# Calculated density of states near the Fermi level, work function and surface energy of films that contain germanium

Table 1 lists the density of states near the Fermi level, work function and surface energy of 9 films that contain germanium, calculated at the PBEsol level with SIESTA.

| crystal | crystal structure | film | DOS within 0.2 eV of the Fermi level (states/eV per atom) | work function (eV) | surface energy (J/m²) |
|---|---|---|---|---|---|
| CaGe2(10-10) | P6_3mc | 13.8 Å | 0.186 | 3.404 | 1.0 |
| Si2GeC(11-20) | P3m1 | 8.7 Å | 0.229 | 4.759 | 0.9 |
| Cu2GeSe3(010) | Imm2 | 5.8 Å | 0.253 | 5.010 | 0.4 |
| NiPtSiGe(100) | Pmn2_1 | 8.7 Å | 0.454 | 4.756 | 1.8 |
| NiRuGe2(010) | Pmc2_1 | 12.3 Å | 0.508 | 4.178 | 2.8 |
| NiPdGe2(010) | P2_1/m | 3.5 Å | 0.594 | 4.577 | 1.4 |
| Ni2SiGe(010) | Pmn2_1 | 5.2 Å | 0.635 | 4.576 | 2.0 |
| Ni2Pt2SiGe(11-20) | P3m1 | 5.9 Å | 0.670 | 4.755 | 2.0 |
| Ta2NbSi2Ge4(001) | C222 | 6.7 Å | 0.997 | 4.143 | 2.1 |

Among the crystals listed, the highest density of states near the Fermi level is found for Ta2NbSi2Ge4(001), at 0.997 states/eV per atom, while CaGe2(10-10) has the lowest, at 0.186 states/eV per atom. Crystals with a higher density of states near the Fermi level tend to have a higher surface energy as well. One departure from this trend involves Ni2Pt2SiGe(11-20) and NiRuGe2(010): although the density of states near the Fermi level of Ni2Pt2SiGe(11-20) is higher (0.670 states/eV per atom versus 0.508 states/eV per atom), its surface energy, 2.0 J/m², is lower than that of NiRuGe2(010), 2.8 J/m². A further exception is Cu2GeSe3(010) compared with CaGe2(10-10): its density of states near the Fermi level is higher (0.253 states/eV per atom against 0.186 states/eV per atom), yet its surface energy is lower (0.4 J/m² against 1.0 J/m²).